Calculated effective electron mass and effective hole mass of crystals of four elements

Calculations with r2SCAN+D3(BJ), carried out in VASP, give the effective electron mass and effective hole mass of the 11 crystals of four elements listed below. The mean atomic mass follows from the chemical formula alone and is not a result of the calculations.

| crystal | structure | electron mass (mₑ) | mean atomic mass (u) | hole mass (mₑ) |
|---|---|---|---|---|
| CaSbAsO6 | P312 | 0.429 | 37 | 3.451 |
| NbCuSe2O7 | Cmcm | 1.169 | 39 | 2.482 |
| WMoSe2S2 | P-3m1 | 0.689 | 84 | 1.104 |
| Mo4Te2SeS5 | Cm | 0.609 | 73 | 1.009 |
| Hf4TiSnS12 | P-1 | 0.705 | 70 | 0.765 |
| Sb4Te2SeS3 | Pm | 0.270 | 92 | 0.625 |
| SiSn3Se4S4 | P-3m1 | 0.469 | 69 | 0.522 |
| Al4TeSe2S | P3m1 | 0.482 | 53 | 0.320 |
| BiSb3Te2Se4 | Pm | 0.134 | 115 | 0.313 |
| AlB5P3N3 | Amm2 | 0.264 | 18 | 0.248 |
| GaInTeSe | R3m | 0.117 | 98 | 0.231 |

In most cases, a crystal with a larger effective electron mass also has a larger effective hole mass. For Hf4TiSnS12 and CaSbAsO6 the tendency does not hold. With 0.705 mₑ, the effective electron mass of Hf4TiSnS12 is larger than the 0.429 mₑ of CaSbAsO6, yet its effective hole mass, 0.765 mₑ, is smaller than 3.451 mₑ.

Averaged over the 5 crystals that contain tellurium, the effective electron mass is 0.322 mₑ. For the remaining crystals the mean is 0.621 mₑ. At one end of the range lies NbCuSe2O7, with an effective electron mass of 1.169 mₑ. At the other lies GaInTeSe, with 0.117 mₑ.